The following table collects the band gap, electron affinity and ionisation energy for 7 films with (100) faces that contain antimony. Every entry comes from a calculation with PBE in GPAW 26.7.0.

```
crystal          crystal structure                    film  band gap (eV)  electron affinity (eV)  ionisation energy (eV)
NaZnSb(100)                      –  9 Å, Zn at the surface           0.17                   3.292                   3.466
Ga3Sb2As(100)                 Imm2                   8.6 Å           0.73                   3.966                   4.691
AlIn2SbAs2(100)               Imm2                   4.4 Å           1.30                   3.807                   5.104
In2SbAs(100)                Pmn2_1                   6.8 Å           0.45                   4.319                   4.766
Ga4SbAsP2(100)                   –  8 Å, Sb at the surface           1.46                   3.594                   5.049
In3SbAsP(100)                 Imm2                   6.6 Å           0.26                   4.424                   4.686
Al4InSb5(100)                 Imm2                   8.9 Å           0.85                   3.987                   4.832
```

The largest band gap in the table belongs to Ga4SbAsP2(100) (1.46 eV). The smallest belongs to NaZnSb(100) (0.17 eV). There is a clear tendency here: where the ionisation energy is higher, the band gap is usually larger too. A departure from this is found for AlIn2SbAs2(100) and Ga4SbAsP2(100). Although the ionisation energy of AlIn2SbAs2(100) is higher (5.104 eV versus 5.049 eV), its band gap is smaller (1.30 eV versus 1.46 eV).